For this table we calculated the elastic constant C33, volume per atom, Young's modulus and elastic constant C44 of 8 crystals that contain magnesium, using MACE-MPA-0 as implemented in MACE 0.3.16.

```
crystal     structure  C33 (GPa)  volume per atom (Å³)  Young's modulus (GPa)  C44 (GPa)
MgCu4O5           R3m      171.9                11.764                     53         14
MgZrAl2O6      P4/mmm      372.2                 9.737                    304        113
MgAg2SiSe4        I-4       55.4                25.870                     36         15
Mg3Te2Se         P3m1       70.0                31.791                     37         11
MgCo6Sn6       P6/mmm      266.1                16.243                    123         29
Mg6TeSeS4          R3       67.3                25.516                     40         14
MgZnSn2Sb4        I-4       56.8                33.753                     34         17
MgP2O6       P4_2/mnm      601.0                 8.221                    393        165
```

Crystals with a higher Young's modulus tend to have a higher elastic constant C33 as well, though not in every case. One exception is MgAg2SiSe4. Its Young's modulus is higher than that of MgZnSn2Sb4 (36 GPa against 34 GPa), yet its elastic constant C33 is lower (55.4 GPa against 56.8 GPa).